Below you will find 9 films with (110) faces. Their band gap, ionisation energy and electron affinity were computed with rSCAN in VASP 6.6.1. All structures used here were first relaxed with PBE.

| crystal | crystal structure | film | band gap (eV) | ionisation energy (eV) | electron affinity (eV) |
|---|---|---|---|---|---|
| Na2BrF(110) | P4/mmm | 8.4 Å | 5.16 | 6.9 | 1.773 |
| LiBO2(110) | I-42d | 6.0 Å | 6.10 | 6.8 | 0.745 |
| BeSiN2(110) | I-42d | 7.2 Å | 2.79 | 6.4 | 3.581 |
| CdS(110) | zinc blende | 12.6 Å | 1.86 | 6.3 | 4.474 |
| AgGaS2(110) | I-42d | 6.1 Å | 2.22 | 6.3 | 4.078 |
| MgTe(110) | zinc blende | 11.5 Å | 2.85 | 6.1 | 3.287 |
| AlSb(110) | zinc blende | 19.8 Å | 0.90 | 5.1 | 4.202 |
| PbS(110) | rock salt | 8.5 Å | 1.66 | 4.9 | 3.261 |
| C(110) | diamond | 16.4 Å, H-capped | 2.37 | 3.1 | 0.700 |

Crystals with a larger band gap tend to have a higher ionisation energy as well, though not in every case. The tendency does not hold for C(110) and CdS(110). The band gap of C(110) is 2.37 eV and that of CdS(110) is 1.86 eV, but the ionisation energy of C(110) (3.1 eV) is lower than that of CdS(110) (6.3 eV). The ionisation energy ranges from 3.1 eV for C(110) up to 6.9 eV for Na2BrF(110).